# Results for crystals that contain nickel: transverse speed of sound, Young's modulus and Poisson's ratio

The table below holds the transverse speed of sound, Young's modulus and Poisson's ratio of 7 crystals that contain nickel. All values were calculated with MACE-MPA-0 in MACE 0.3.16.

```
crystal,structure,transverse speed of sound (km/s),Young's modulus (GPa),Poisson's ratio
FeNi7,Fm-3m,3.3,250.36,0.298
InNi2CuSb,P3m1,2.3,118.56,0.310
CrFeNi2,Pmmm,3.5,261.97,0.265
MnCoNi5Pd,Pmm2,3.2,234.40,0.285
Ti2NiRh,P4/mmm,2.1,89.78,0.402
In3Ni2Ag,Cmmm,2.1,94.01,0.303
Ni6AsP2,P-6,2.3,116.53,0.389
```

As a tendency, crystals whose Poisson's ratio is higher have a lower Young's modulus. The tendency does not hold for FeNi7 and MnCoNi5Pd: the Poisson's ratio of FeNi7 is higher (0.298 against 0.285), but its Young's modulus, 250.36 GPa, is higher than that of MnCoNi5Pd, 234.40 GPa. The Poisson's ratio hardly separates FeNi7 from In3Ni2Ag, at 0.298 and 0.303, while the Young's modulus does, at 250.36 GPa and 94.01 GPa. Of the crystals listed, Ti2NiRh has the highest Poisson's ratio, at 0.402, and CrFeNi2 the lowest Poisson's ratio, at 0.265.